Shear modulus and volume per atom of crystals of two elements

Here we report the shear modulus and volume per atom for 18 crystals of two elements, all calculated with PET-OMat-S using UPET.

```
crystal    structure  shear modulus (GPa)  volume per atom (Å³)
PtSi     zinc blende                    3                19.935
FeSe        wurtzite                    4                21.450
Na3In          Fm-3m                    4                30.192
In5Cu3            Pm                    9                20.694
ThOs2    cubic Laves                   19                19.259
Y2Se3           Immm                   22                29.642
LaH2        fluorite                   31                15.050
Ti3Mo4          C2/m                   41                15.929
TaCd3     Cu3Au type                   46                19.915
FePd3           Pmmm                   55                14.651
CoCu4           I4/m                   57                11.614
CuIr2         P4/mmm                   63                15.455
TiO2            Pbcn                   79                10.516
Mn3Fe5         Im-3m                   83                11.176
AgMo7           C2/m                   85                15.954
ZrO2          Pca2_1                   97                11.597
NbW5            Cmmm                  118                16.468
TaSi2           Fddd                  123                14.722
```

The table's highest shear modulus belongs to TaSi2 (123 GPa), its lowest to PtSi (3 GPa). The data show a tendency for the shear modulus to fall as the volume per atom rises, so crystals with a larger volume per atom mostly show a lower shear modulus. Compare NbW5 with FePd3: NbW5 has a larger volume per atom (16.468 Å³ against 14.651 Å³), and still its shear modulus is higher (118 GPa against 55 GPa).